# Films that contain oxygen: electron affinity, ionisation energy and band gap

The following table contains calculated values: the electron affinity, ionisation energy and band gap of 10 films that contain oxygen, obtained with TPSS in VASP 6.6.1. The geometries entering these calculations come from an earlier relaxation with PBE.

```json
[
  {"crystal": "LiBiO3(11-20)", "crystal structure": "R-3c", "film": "5.5 Å", "electron affinity (eV)": 6.479, "ionisation energy (eV)": 7.018, "band gap (eV)": 0.54},
  {"crystal": "V2Cd2O7(110)", "crystal structure": "C2/m", "film": "16.6 Å", "electron affinity (eV)": 4.534, "ionisation energy (eV)": 7.154, "band gap (eV)": 2.62},
  {"crystal": "AlInCdO4(11-20)", "crystal structure": "R3m", "film": "8.4 Å", "electron affinity (eV)": 4.522, "ionisation energy (eV)": 5.792, "band gap (eV)": 1.27},
  {"crystal": "CeO2(111)", "crystal structure": "fluorite", "film": "6.3 Å", "electron affinity (eV)": 4.367, "ionisation energy (eV)": 6.234, "band gap (eV)": 1.87},
  {"crystal": "TaSi2BiO8(100)", "crystal structure": "I-4m2", "film": "10.3 Å", "electron affinity (eV)": 4.177, "ionisation energy (eV)": 6.620, "band gap (eV)": 2.44},
  {"crystal": "TiZnO3(0001)", "crystal structure": "R-3", "film": "4.7 Å", "electron affinity (eV)": 3.001, "ionisation energy (eV)": 5.983, "band gap (eV)": 2.98},
  {"crystal": "LaNbO4(001)", "crystal structure": "I4_1/a", "film": "8.8 Å", "electron affinity (eV)": 2.931, "ionisation energy (eV)": 6.902, "band gap (eV)": 3.97},
  {"crystal": "HfGeN2O(010)", "crystal structure": "Cc", "film": "9.3 Å", "electron affinity (eV)": 2.607, "ionisation energy (eV)": 4.433, "band gap (eV)": 1.83},
  {"crystal": "MgO(10-10)", "crystal structure": "wurtzite", "film": "5.7 Å", "electron affinity (eV)": 2.433, "ionisation energy (eV)": 5.551, "band gap (eV)": 3.12},
  {"crystal": "MgSiO3(0001)", "crystal structure": "R-3", "film": "13.7 Å", "electron affinity (eV)": 0.854, "ionisation energy (eV)": 5.103, "band gap (eV)": 4.25}
]
```

The electron affinity and the band gap tend to move in opposite directions: where the electron affinity is larger, the band gap is usually smaller. Not every pair follows this pattern. For V2Cd2O7(110) the electron affinity is 4.534 eV and for HfGeN2O(010) it is 2.607 eV, so V2Cd2O7(110) has the larger electron affinity, yet the band gap of V2Cd2O7(110), 2.62 eV, is larger than the 1.83 eV of HfGeN2O(010). Of the crystals listed, MgSiO3(0001) has the largest band gap, 4.25 eV, and LiBiO3(11-20) the smallest, 0.54 eV.